The following table covers 11 films with (100) faces. It shows their calculated work function and density of states near the Fermi level, obtained with PBEsol in Quantum ESPRESSO 7.5.

```
crystal         crystal structure                     film  work function (eV)  DOS within 0.2 eV of the Fermi level (states/eV per atom)
WMoSi2Ge2(100)                  –   8 Å, Ge at the surface               4.488                                                      0.577
GeC3(100)                    Imm2                    7.1 Å               4.913                                                      0.127
Rh2IrSn(100)               I4/mmm                    7.9 Å               4.950                                                      0.889
Nb2SbAsP2(100)                  –   8 Å, Sb at the surface               3.928                                                      0.471
TiW(100)                     Cmmm                    4.7 Å               3.715                                                      1.070
ZrPtGe2(100)               Pmn2_1                    6.1 Å               4.420                                                      0.496
SrSnP(100)                 P4/nmm                    6.5 Å               3.337                                                      0.254
NbAl2WSi2(100)                  –   8 Å, Al at the surface               3.242                                                      0.493
SrRuO3(100)                  Pnma                   11.0 Å               4.559                                                      0.959
MgPb(100)                       –  11 Å, Mg at the surface               3.807                                                      0.473
Ni4Si3Ge(100)                   –  10 Å, Ge at the surface               4.729                                                      0.425
```

The work function and the density of states near the Fermi level show no clear relation in this table. The density of states near the Fermi level is highest for TiW(100) (1.070 states/eV per atom) and lowest for GeC3(100) (0.127 states/eV per atom). GeC3(100) and Rh2IrSn(100) have nearly the same work function, 4.913 eV and 4.950 eV. Their values of density of states near the Fermi level, however, differ clearly: 0.127 states/eV per atom against 0.889 states/eV per atom. For the density of states near the Fermi level, a mean of 0.406 states/eV per atom holds for the 4 crystals that contain germanium, and a mean of 0.658 states/eV per atom for the others.